The table lists the defect formation energy, maximum shift of a host atom and outward shift of the neighbours of 9 point defects in crystals that contain zinc, calculated with MACE-MPA-0+D3(BJ) in MACE.

| crystal | crystal structure | defect | defect formation energy (eV) | max. shift of a host atom (Å) | mean outward shift of neighbours (Å) |
|---|---|---|---|---|---|
| ZnCd5Se5S | Pm | Zn-on-Cd antisite (site 5 of 5), cell of 24 atoms | −0.19 | 0.2 | −0.2 |
| Zn2CdHg3Se3S3 | P31m | S-on-Se antisite, cell of 36 atoms | −0.16 | 0.1 | −0.1 |
| TiZn | CsCl type | Zn-on-Ti antisite, cell of 32 atoms | 0.81 | 0.0 | 0.0 |
| ZnHgS2 | P3m1 | Hg vacancy, cell of 35 atoms | 1.55 | 0.4 | −0.3 |
| ZnSiO3 | Imm2 | Zn vacancy, cell of 29 atoms | 4.10 | 0.3 | 0.1 |
| CaZn5O6 | P3m1 | Zn vacancy (site 4 of 5), cell of 35 atoms | 4.51 | 0.4 | 0.3 |
| MgZnO2 | R-3m | Mg vacancy, cell of 27 atoms | 6.54 | 0.2 | 0.2 |
| Mg5ZnO6 | P31m | Mg vacancy (site 2 of 2), cell of 35 atoms | 7.28 | 0.4 | 0.2 |
| MgZnSn2O6 | R3 | Sn vacancy (site 1 of 2), cell of 39 atoms | 9.86 | 0.2 | 0.2 |

- The outward shift of the neighbours ranges from −0.3 Å for the Hg vacancy in ZnHgS2 to 0.3 Å for the Zn vacancy in CaZn5O6.
- Crystals with a larger outward shift of the neighbours tend to have a higher defect formation energy as well.
- The trend does not hold for the S-on-Se antisite in Zn2CdHg3Se3S3 against the Hg vacancy in ZnHgS2. Although the S-on-Se antisite in Zn2CdHg3Se3S3 has a larger outward shift of the neighbours, −0.1 Å compared with −0.3 Å, its defect formation energy of −0.16 eV is lower than the 1.55 eV of the Hg vacancy in ZnHgS2.